For 9 point defects in crystals that contain oxygen, the table gives the distance to the site's neighbours and change in volume per atom as obtained from MACE-MPA-0 calculations carried out with MACE.

| crystal | crystal structure | defect | mean distance to neighbours (Å) | change in volume (%) |
|---|---|---|---|---|
| ZnSnO3 | R3c | Si-doped, cell of 40 atoms | 1.872 | -3.00 |
| KTaO3 | cubic perovskite | Nb-doped, cell of 40 atoms | 2.025 | 0.23 |
| CrAgO2 | R-3m | Hg-doped, cell of 28 atoms | 2.191 | 0.39 |
| TiP2O7 | Pa-3 | Si-doped, cell of 40 atoms | 1.626 | 0.54 |
| Ba2ZrPbO6 | I4/m | 8.33% N | 2.131 | 0.59 |
| AlGa3O6 | Cm | 16.7% Zn | 2.107 | 1.82 |
| CaSb2O6 | P-31m | 16.7% N | 2.064 | 2.55 |
| RbYSO | Pmm2 | Te-doped, cell of 32 atoms | 2.961 | 3.04 |
| MgAlInO4 | R3m | Hg-doped, cell of 28 atoms | 2.215 | 4.76 |

On the whole, the change in volume per atom is larger where the distance to the site's neighbours is larger. An exception is found in Hg-doped CrAgO2 and CaSb2O6 with 16.7% N, where the crystal with the larger distance to the site's neighbours, Hg-doped CrAgO2 (2.191 Å against 2.064 Å), has the smaller change in volume per atom, 0.39 % against 2.55 %. Another case of this kind is Nb-doped KTaO3 compared with Si-doped TiP2O7. Although the distance to the site's neighbours of Nb-doped KTaO3 (2.025 Å) is larger than that of Si-doped TiP2O7 (1.626 Å), the change in volume per atom of Nb-doped KTaO3 (0.23 %) is smaller than that of Si-doped TiP2O7 (0.54 %). Although the distance to the site's neighbours is almost equal for Hg-doped CrAgO2 (2.191 Å) and Hg-doped MgAlInO4 (2.215 Å), the change in volume per atom differs markedly, 0.39 % against 4.76 %. The change in volume per atom ranges from -3.00 % for Si-doped ZnSnO3 to 4.76 % for Hg-doped MgAlInO4.